Computed c-axis product of resistivity and mean free path, mean nearest-neighbour distance and degree of spin polarisation near the Fermi level for a set of crystals that contain nitrogen

In the table, 6 crystals that contain nitrogen are listed together with their c-axis product of resistivity and mean free path, mean nearest-neighbour distance and degree of spin polarisation near the Fermi level, obtained from PBEsol calculations performed in VASP.

```
crystal,structure,c-axis product of resistivity and mean free path (×10⁻¹⁶ Ω m²),mean nearest-neighbour distance (Å),degree of spin polarisation (%)
HfTiN2,P-6m2,8.3,2.192,13.1
Hf2CrCN2,I4/mmm,23.1,2.159,20.7
Zr2VN3,I4/mmm,25.6,2.148,34.8
ZrHfVN3,I4mm,34.4,2.146,28.0
ZrHfCrN3,I4mm,22.9,2.111,5.8
TiCrCN,R3m,8.0,2.047,42.8
```

The smallest c-axis product of resistivity and mean free path was calculated for TiCrCN, 8.0 ×10⁻¹⁶ Ω m², whereas ZrHfVN3 reaches the largest c-axis product of resistivity and mean free path in the set, 34.4 ×10⁻¹⁶ Ω m². No clear relation between c-axis product of resistivity and mean free path and mean nearest-neighbour distance is apparent in this table. The mean c-axis product of resistivity and mean free path is 27.6 ×10⁻¹⁶ Ω m² among the 3 crystals that contain zirconium and 13.1 ×10⁻¹⁶ Ω m² among those that do not.

No statement on the synthesis of these crystals is implied by the calculations, and a number of them are hypothetical.